The volume per atom and density given here for 8 crystals that contain yttrium were obtained by calculation, using PBE as implemented in VASP 6.6.1. Please keep in mind that the mean atomic mass follows from the formula alone and did not come out of the calculations.

```json
[
  {"crystal": "YAl3N4 (Pm-3m)", "volume per atom (Å³)": 10.53, "density (g/cm³)": 4.5, "mean atomic mass (u)": 28.2},
  {"crystal": "YB3 (Pmma)", "volume per atom (Å³)": 11.24, "density (g/cm³)": 4.5, "mean atomic mass (u)": 30.3},
  {"crystal": "LiY3 (Fm-3m)", "volume per atom (Å³)": 29.59, "density (g/cm³)": 3.8, "mean atomic mass (u)": 68.4},
  {"crystal": "Y3Cr (Cu3Au type)", "volume per atom (Å³)": 27.67, "density (g/cm³)": 4.8, "mean atomic mass (u)": 79.7},
  {"crystal": "Y3Mg2I2 (P6/mmm)", "volume per atom (Å³)": 39.56, "density (g/cm³)": 3.4, "mean atomic mass (u)": 81.3},
  {"crystal": "Y2Zr (cubic Laves)", "volume per atom (Å³)": 29.15, "density (g/cm³)": 5.1, "mean atomic mass (u)": 89.7},
  {"crystal": "PrYSe3 (C2/m)", "volume per atom (Å³)": 37.08, "density (g/cm³)": 4.2, "mean atomic mass (u)": 93.3},
  {"crystal": "Ba2Y (antifluorite)", "volume per atom (Å³)": 61.37, "density (g/cm³)": 3.3, "mean atomic mass (u)": 121.2}
]
```

Y2Zr has the highest density in this set, 5.1 g/cm³, while Ba2Y has the lowest, 3.3 g/cm³. Crystals with a larger volume per atom mostly have a lower density, though not in every case. Y2Zr and YAl3N4 go against this tendency. The volume per atom of Y2Zr (29.15 Å³) is larger than that of YAl3N4 (10.53 Å³), yet its density (5.1 g/cm³) is higher than the density of YAl3N4 (4.5 g/cm³). The higher density of Y2Zr comes from the mass of its atoms. They weigh 89.7 u on average, compared with 28.2 u for YAl3N4, which more than makes up for the larger volume per atom.